### Films that contain nitrogen: electron affinity, ionisation energy and minimum direct gap

Below are LDA results for 8 films that contain nitrogen. The calculations were run in Quantum ESPRESSO and give the electron affinity, ionisation energy and minimum direct gap of each crystal. Structural relaxation was done separately, using PBE.

| crystal | crystal structure | film | electron affinity (eV) | ionisation energy (eV) | minimum direct gap (eV) |
|---|---|---|---|---|---|
| Sc2GaN3(10-10) | P-3m1 | 10.9 Å | 3.652 | 4.67 | 1.26 |
| NbNO(110) | I4_1md | 7.0 Å | 4.858 | 6.63 | 1.81 |
| Ge15As2N18(0001) | – | 8 Å, As at the surface | 4.922 | 5.77 | 0.92 |
| Ta3N5(001) | Cmcm | 20.7 Å | 4.026 | 5.17 | 1.32 |
| YScN2(110) | P4/mmm | 4.7 Å | 2.885 | 3.20 | 0.32 |
| Ge15Sb2N18(0001) | – | 8 Å, Sb at the surface | 4.651 | 5.36 | 0.72 |
| Al3PN2(110) | Cmc2_1 | 5.0 Å | 4.203 | 6.05 | 1.96 |
| YN(001) | rock salt | 9.8 Å | 3.330 | 3.52 | 0.19 |

- The minimum direct gap of Al3PN2(110) is the largest in this set, at 1.96 eV. At the other end, YN(001) has a minimum direct gap of 0.19 eV.
- Crystals with a higher ionisation energy tend to have a larger minimum direct gap. The trend is not strict.
- Compare Ge15As2N18(0001) with Ta3N5(001). The ionisation energy is 5.77 eV for Ge15As2N18(0001) and 5.17 eV for Ta3N5(001). The minimum direct gap, however, is 0.92 eV for Ge15As2N18(0001) and 1.32 eV for Ta3N5(001), so that of Ge15As2N18(0001) is smaller.